Here are 14 single layers that contain sulfur. For each one we give the ionisation energy and electron affinity, calculated with LDA in GPAW 26.7.0. The structures used here come from an earlier relaxation with PBE.

| crystal | ionisation energy (eV) | electron affinity (eV) |
|---|---|---|
| ZrS2 | 6.6 | 5.550 |
| ZrSnS4 | 6.7 | 6.629 |
| CaBiS2F | 5.4 | 4.614 |
| Bi4Se3S3 | 6.3 | 5.586 |
| BiAsS3 | 6.4 | 5.487 |
| ZrTiPtS6 | 6.3 | 5.527 |
| BaCaBi2S4F2 | 5.6 | 4.821 |
| BiSbSeS2 | 6.0 | 5.522 |
| Sb4Se3S3 | 5.8 | 5.425 |
| As4Se3S3 | 5.8 | 5.143 |
| WMoSe2S2 | 5.7 | 4.268 |
| ZrHf2TeS5 | 5.4 | 5.332 |
| WMoS4 | 6.0 | 4.423 |
| Sc2Sb2Te3SeS2 | 5.6 | 4.946 |

The largest electron affinity belongs to ZrSnS4 (6.629 eV). The smallest electron affinity belongs to WMoSe2S2 (4.268 eV). Crystals with a higher ionisation energy tend to have a larger electron affinity as well. WMoS4 and ZrHf2TeS5 break the pattern. WMoS4 has the higher ionisation energy, at 6.0 eV against 5.4 eV. Its electron affinity, 4.423 eV, is smaller than the 5.332 eV of ZrHf2TeS5. Among the crystals that contain zirconium, 4 in all, the mean electron affinity is 5.760 eV. Among the others it is 5.024 eV.